The table gives the work function, surface energy and density of states near the Fermi level calculated for 12 films with (100) faces that contain germanium. The calculations were performed with GPAW at the PBE level.

| crystal | crystal structure | film | work function (eV) | surface energy (J/m²) | DOS within 0.2 eV of the Fermi level (states/eV per atom) |
|---|---|---|---|---|---|
| LaPt2SiGe(100) | P4/nmm | 8.7 Å | 4.0 | 1.1 | 0.37 |
| Cu2GeSe3(100) | Imm2 | 6.1 Å | 5.1 | 0.3 | 0.41 |
| Ge5C(100) | Imm2 | 5.7 Å | 4.7 | 0.9 | 0.41 |
| TiTaSi2Ge2(100) | C2 | 4.3 Å | 4.4 | 1.3 | 0.43 |
| Si3Ge2C(100) | Imm2 | 5.5 Å | 4.9 | 1.1 | 0.40 |
| TiNiGe2(100) | Pmn2_1 | 9.8 Å | 4.3 | 1.1 | 0.57 |
| Co2SiGe(100) | C2/m | 17.3 Å | 4.5 | 1.7 | 0.62 |
| Mo2SiGe(100) | P2_1 | 4.9 Å | 4.2 | 1.8 | 0.70 |
| CeNi2SiGe(100) | I4mm | 4.1 Å | 3.9 | 1.4 | 1.77 |
| Fe2SiGe(100) | P2_1 | 4.6 Å | 4.5 | 1.4 | 0.66 |
| MoSiGe(100) | Pmn2_1 | 5.1 Å | 4.6 | 1.9 | 0.64 |
| GeAs(100) | I4mm | 13.1 Å | 4.8 | 0.6 | 0.46 |

Among the crystals considered, CeNi2SiGe(100) has the highest density of states near the Fermi level, at 1.77 states/eV per atom, while the lowest density of states near the Fermi level, 0.37 states/eV per atom, is obtained for LaPt2SiGe(100). Crystals with a higher surface energy tend to have a higher density of states near the Fermi level as well. An exception is found for LaPt2SiGe(100) and GeAs(100). The surface energy of LaPt2SiGe(100) is higher (1.1 J/m² against 0.6 J/m²), yet its density of states near the Fermi level is lower (0.37 states/eV per atom against 0.46 states/eV per atom). Likewise, MoSiGe(100) has a higher surface energy than CeNi2SiGe(100) (1.9 J/m² and 1.4 J/m², respectively), yet the density of states near the Fermi level of MoSiGe(100) is lower (0.64 states/eV per atom compared with 1.77 states/eV per atom).